### Worked example: distance to the site's neighbours, substitution energy and change in volume per atom of point defects in crystals that contain cobalt

The table below lists the distance to the site's neighbours, substitution energy and change in volume per atom of 11 point defects in crystals that contain cobalt, all calculated with PBEsol in VASP 6.6.1.

| crystal | crystal structure | defect | mean distance to neighbours (Å) | substitution energy (eV) | change in volume (%) |
|---|---|---|---|---|---|
| HfCo2Si2 | I4/mmm | Ni-doped, cell of 25 atoms | 2.24 | 0.13 | 0.179 |
| CoSnO2 | R-3m | In-doped, cell of 28 atoms | 2.27 | -0.29 | -0.448 |
| Co2NiS4 | spinel | Au-doped, cell of 28 atoms | 2.33 | 1.38 | 3.145 |
| CoSi2 | fluorite | Ga-doped, cell of 24 atoms | 2.36 | 0.82 | 1.057 |
| AlCo | CsCl type | Ru-doped, cell of 32 atoms | 2.46 | 2.67 | 1.096 |
| Al4CoPtRu2 | P4/mmm | Fe-doped, cell of 32 atoms | 2.50 | 0.61 | -0.810 |
| Co4Si3Ge | R3 | In-doped, cell of 32 atoms | 2.63 | 1.70 | 2.035 |
| Co | Fd-3m | Rh-doped, cell of 24 atoms | 2.71 | -0.27 | 0.878 |
| Al5Co2 | P6_3/mmc | Ni-doped, cell of 28 atoms | 2.72 | 0.60 | -1.442 |
| Co2Mo | I4_1/amd | W-doped, −1.2% biaxial strain in the (001) plane, cell of 24 atoms | 2.73 | -0.07 | -0.002 |
| TiAlCoAg | P4mm | Hf-doped, −3.6% biaxial strain in the (001) plane, cell of 32 atoms | 2.80 | 0.17 | 0.704 |

The distance to the site's neighbours does not follow the change in volume per atom in any obvious way here. Of all the crystals in the table, Hf-doped TiAlCoAg has the largest distance to the site's neighbours, 2.80 Å, and Ni-doped HfCo2Si2 the smallest, 2.24 Å.

In what follows the defects are neutral, and the energies assume that atoms are exchanged with the pure elements.